Distance to the site's neighbours and change in volume per atom for a set of sulfur-doped crystals that contain phosphorus

Calculations with GFN1-xTB in tblite 0.8.0 supply the distance to the site's neighbours and change in volume per atom of 8 sulfur-doped crystals that contain phosphorus, and these values make up the table below.

| crystal | crystal structure | defect | mean distance to neighbours (Å) | change in volume (%) |
|---|---|---|---|---|
| Al4AsP3 | R3m | S-doped, cell of 32 atoms | 2.40 | 1.412 |
| Al3As2P | I-4m2 | S-doped, cell of 30 atoms | 2.40 | 1.861 |
| AlP | zinc blende | S-doped, cell of 32 atoms | 2.45 | 1.654 |
| Al4GaInAs2P4 | C2 | S-doped, cell of 36 atoms | 2.50 | 0.785 |
| AlGa4As4P | R3m | S-doped, cell of 30 atoms | 2.52 | 1.225 |
| AlGaInP3 | P3m1 | S-doped, cell of 24 atoms | 2.57 | 1.155 |
| In3As2P | Pmm2 | S-doped, cell of 24 atoms | 2.60 | 0.875 |
| AlGaIn4As2P4 | C222 | S-doped, cell of 24 atoms | 2.60 | 0.781 |

Among these crystals, S-doped Al3As2P has the largest change in volume per atom and S-doped AlGaIn4As2P4 the smallest. A larger distance to the site's neighbours is generally accompanied by a smaller change in volume per atom in this table. One exception is S-doped AlGaInP3. Its distance to the site's neighbours of 2.57 Å exceeds the 2.50 Å of S-doped Al4GaInAs2P4, while its change in volume per atom, at 1.155 %, is larger than that of S-doped Al4GaInAs2P4, at 0.785 %. Averaged over the 4 crystals that contain indium, the change in volume per atom is 0.899 %. For the remaining crystals the mean is 1.538 %.